## Calculated minimum direct gap and mean nearest-neighbour distance for sheets that contain iodine

Calculations with PBEsol in Quantum ESPRESSO gave minimum direct gap and mean nearest-neighbour distance for 9 sheets that contain iodine, as tabulated below.

| crystal | minimum direct gap (eV) | mean nearest-neighbour distance (Å) |
|---|---|---|
| PbI2 | 2.84 | 3.21 |
| CdI2 | 2.65 | 2.98 |
| Na2IBr | 4.13 | 2.91 |
| MgI2 | 4.06 | 2.91 |
| NaScI4 | 1.53 | 2.90 |
| AgI | 2.03 | 2.86 |
| Au2IBr | 0.61 | 2.77 |
| NbAlAs2I2 | 0.70 | 2.59 |
| Zn2PI | 1.09 | 2.39 |

Crystals with a larger minimum direct gap mostly have a larger mean nearest-neighbour distance as well. An exception: Na2IBr has a minimum direct gap of 4.13 eV against 2.84 eV for PbI2, so the larger value, but a mean nearest-neighbour distance of 2.91 Å against 3.21 Å, which is smaller. Na2IBr has the largest minimum direct gap, 4.13 eV, and Au2IBr the smallest, 0.61 eV.